## Table of density and volume per atom for crystals that contain gallium

This table gives density and volume per atom for 11 crystals that contain gallium. None of these values are measured. They come from PBE calculations carried out in CP2K.

\begin{tabular}{lrrr}
\hline
crystal & structure & density (g/cm³) & volume per atom (Å³) \\
\hline
GaB2PN2 & P3m1 & 4.17 & 9.978 \\
Al2GaSb2As & Imm2 & 4.36 & 28.092 \\
CaGa2As2 & R-3m & 4.57 & 23.932 \\
AlGa3Sb2As2 & R3m & 4.81 & 27.172 \\
YAlGa2N4 & P-42m & 4.93 & 13.101 \\
Al2Ga3Sb4N & Imm2 & 5.01 & 25.343 \\
Ga2BAs3 & P3m1 & 5.05 & 20.540 \\
Al3GaIn2N6 & Cm & 5.12 & 12.539 \\
GaBAs2 & P-4m2 & 5.13 & 18.628 \\
Ga4C & R-3m & 5.91 & 16.347 \\
GaTlAsP & R3m & 5.98 & 26.389 \\
\hline
\end{tabular}

The volume per atom and the density do not appear to be related in any clear way for these crystals. Density here is computed as the mean atomic mass in u divided by the volume per atom in Å³, and then multiplied by 1.6605 to express it in g/cm³. GaTlAsP has the highest density in the table (5.98 g/cm³), and GaB2PN2 the lowest (4.17 g/cm³).